We look at 6 films with (010) faces that contain oxygen. Their ionisation energy, electron affinity and minimum direct gap were calculated with optB88-vdW. The code was CP2K 2026.2.

<table>
<tr><th>crystal</th><th>crystal structure</th><th>film</th><th>ionisation energy (eV)</th><th>electron affinity (eV)</th><th>minimum direct gap (eV)</th></tr>
<tr><td>Li2O(010)</td><td>Pnma</td><td>6.2 Å</td><td>3.964</td><td>1.6</td><td>2.356</td></tr>
<tr><td>LaCO(010)</td><td>C2/m</td><td>4.0 Å</td><td>5.191</td><td>1.6</td><td>3.690</td></tr>
<tr><td>Hf3Sn3Se4O8(010)</td><td>–</td><td>7 Å, Se at the surface</td><td>5.897</td><td>5.5</td><td>0.885</td></tr>
<tr><td>ZrTiO4(010)</td><td>P2_12_12</td><td>12.8 Å</td><td>6.891</td><td>4.2</td><td>2.686</td></tr>
<tr><td>Hf3Sn3S4O8(010)</td><td>–</td><td>7 Å, S at the surface</td><td>6.973</td><td>5.8</td><td>1.488</td></tr>
<tr><td>HfSnO4(010)</td><td>–</td><td>7 Å, O at the surface</td><td>8.097</td><td>5.9</td><td>2.261</td></tr>
</table>

Sort the crystals by electron affinity. The ionisation energy then mostly rises along the list. So a larger electron affinity tends to go with a higher ionisation energy. Hf3Sn3Se4O8(010) and ZrTiO4(010) are one exception. The electron affinity of Hf3Sn3Se4O8(010) is larger (5.5 eV against 4.2 eV). But its ionisation energy is lower (5.897 eV against 6.891 eV). Group the crystals. 3 of them contain tin, with a mean electron affinity of 5.7 eV. The others give a mean of 2.5 eV.